This table contains electron affinity, ionisation energy and band gap of 11 films with (001) faces, computed at the PBE level with VASP.

```
crystal,crystal structure,film,electron affinity (eV),ionisation energy (eV),band gap (eV)
MgGeO3(001),C2/m,5.7 Å,4.922,6.571,1.649
CdSe2(001),Pa-3,10.1 Å,4.332,4.953,0.622
ZrGeO4(001),–,"11 Å, O at the surface",3.873,7.497,3.624
SnSe(001),rock salt,12.0 Å,3.642,4.150,0.508
SiGe(001),Pnma,"3.4 Å, H-capped",3.413,4.846,1.433
TaNO(001),P2_1/c,10.3 Å,5.060,6.919,1.859
Si(001),Ia-3,"6.7 Å, H-capped",3.654,4.393,0.739
Si2SnO6(001),C2/c,5.1 Å,5.062,6.880,1.818
Ge(001),P4_32_12,"5.4 Å, H-capped",3.448,5.213,1.765
HfNF(001),P-1,10.6 Å,2.966,5.215,2.249
SnTe(001),rock salt,19.2 Å,3.727,4.172,0.445
```

Crystals with a larger band gap mostly have a higher ionisation energy as well. An exception is seen for HfNF(001) and Si2SnO6(001): HfNF(001) has the larger band gap of the two (2.249 eV against 1.818 eV), yet its ionisation energy is lower (5.215 eV against 6.880 eV).